## Table of volume per atom, formation energy and maximum atomic spin moment for crystals of space group R3m

Below are the volume per atom, formation energy and maximum atomic spin moment of 11 crystals of space group R3m. They were calculated, not measured. The method was PBE+U, and the program was VASP. The mean atomic mass is not a result of the calculations. It follows from the formula.

| crystal | volume per atom (Å³) | formation energy (eV/atom) | mean atomic mass (u) | max. spin moment of an atom (μB) |
|---|---|---|---|---|
| Mn3ZnFe8O16 | 11.38 | -1.82 | 33.32 | 4.5 |
| V3AlPb4O13 | 12.69 | -2.15 | 57.93 | 0.0 |
| Sr3Mn2CrO9 | 12.47 | -2.50 | 37.91 | 3.0 |
| NaMn3Fe2O8 | 11.51 | -1.81 | 30.53 | 4.3 |
| Ca2V2PbO8 | 14.08 | -2.65 | 39.79 | 0.0 |
| FeCo4AgO8 | 10.46 | -1.23 | 37.67 | 4.2 |
| GdZn3Co8 | 13.40 | 0.02 | 68.74 | 7.0 |
| BaV3O6 | 11.48 | -2.24 | 38.61 | 1.7 |
| RbAl8Ni3O17 | 11.29 | -2.70 | 25.84 | 1.4 |
| CaV3O6 | 10.90 | -2.29 | 28.89 | 1.7 |
| SrV3O6 | 11.06 | -2.28 | 33.64 | 1.7 |

Sorted by volume per atom, the table starts with FeCo4AgO8 at 10.46 Å³. It ends with Ca2V2PbO8 at 14.08 Å³. Where the mean atomic mass is higher, the volume per atom is mostly larger too.

FeCo4AgO8 and NaMn3Fe2O8 go against this tendency. FeCo4AgO8 has the higher mean atomic mass, 37.67 u against 30.53 u. Yet its volume per atom is smaller, 10.46 Å³ against 11.51 Å³. The series CaV3O6 10.90 Å³, SrV3O6 11.06 Å³, BaV3O6 11.48 Å³ follows one group of the periodic table downward. Each step raises the volume per atom. Limitation: the calculations say nothing about whether the crystals can be made. Some exist only on paper.